# Point defects in crystals that contain titanium: gap between filled and empty levels and substitution energy

This table contains calculated values of gap between filled and empty levels and substitution energy for 7 point defects in crystals that contain titanium. The calculations used PBEsol and were carried out in the unnamed code.

| crystal | crystal structure | defect | gap between filled and empty levels (eV) | substitution energy (eV) |
|---|---|---|---|---|
| Mg2TiGeO6 | R3 | Si-doped, cell of 40 atoms | 3.309 | −2.91 |
| BaTiO3 | Amm2 | Lu-doped, cell of 40 atoms | 0.000 | 0.34 |
| SrTiO3 | I4/mcm | Ge-doped, cell of 40 atoms | 2.030 | 4.38 |
| Ti3PbO7 | P2_1/m | Sb-doped, cell of 44 atoms | 0.000 | 0.91 |
| TiSi2O6 | C2 | Er-doped, cell of 36 atoms | 0.432 | 2.20 |
| Hf2TiVO8 | Pm | Cl-doped, cell of 24 atoms | 0.067 | 2.54 |
| Hf3TiO8 | P-43m | Y-doped, cell of 48 atoms | 0.000 | 2.03 |

Sorting the entries by gap between filled and empty levels does not produce any recognizable order in substitution energy. The energies listed are those of neutral defects, where atoms are exchanged with the pure elements.